# Calculated effective electron mass, band gap and mean nearest-neighbour distance for a set of crystals of space group R32 that contain oxygen

For 13 crystals of space group R32 that contain oxygen, effective electron mass, band gap and mean nearest-neighbour distance were calculated with PBE in VASP 6.6.1 and are tabulated below.

```
crystal    electron mass (mₑ)  band gap (eV)  mean nearest-neighbour distance (Å)
TiAl2PbO6               1.635            0.9                                1.926
SrSc2TiO6               1.117            2.2                                1.976
BaSc2TiO6               1.074            2.0                                1.993
SrSc2ZrO6               0.702            3.1                                2.058
LaLuSc2O6               0.685            3.8                                2.127
Sr2SiCO6                0.674            3.3                                1.656
LaSc2AlO6               0.602            3.6                                1.968
CaSc2HfO6               0.539            2.9                                2.038
SrSc2HfO6               0.515            2.9                                2.052
LaSc2BiO6               0.506            1.9                                2.155
KLiNb2O6                0.498            1.9                                2.091
YAl2InO6                0.340            2.2                                1.965
Al2GaInO6               0.276            2.7                                1.949
```

LaSc2BiO6 has the largest mean nearest-neighbour distance (2.155 Å), Sr2SiCO6 the smallest (1.656 Å). Here the effective electron mass does not follow the mean nearest-neighbour distance in any evident way. Similar mean nearest-neighbour distance (1.976 Å for SrSc2TiO6, 1.965 Å for YAl2InO6) does not imply similar effective electron mass here: 1.117 mₑ against 0.340 mₑ.